Here we have 6 crystals of space group Fm-3m, and for each one the band gap and elastic constant C44 were calculated with PBE, using CP2K 2026.2.

```
crystal    band gap (eV)  C44 (GPa)
Li3Bi              0.244      40.06
NiW3               0.000     125.71
Ba6SnPbO2          0.000      25.79
Sr6BiSbN2          0.192      37.62
Sr6BiPN2           0.322      36.64
Sr6BiAsN2          0.301      36.79
```

Knowing the elastic constant C44 of a crystal here doesn't tell you much about its band gap, since the two aren't related in any obvious way. Of the crystals here, 3 contain strontium. Their mean band gap is 0.272 eV, against 0.081 eV for the others. The series Sr6BiPN2 0.322 eV, Sr6BiAsN2 0.301 eV, Sr6BiSbN2 0.192 eV swaps a single element for the next one down its group, and the band gap goes down each time.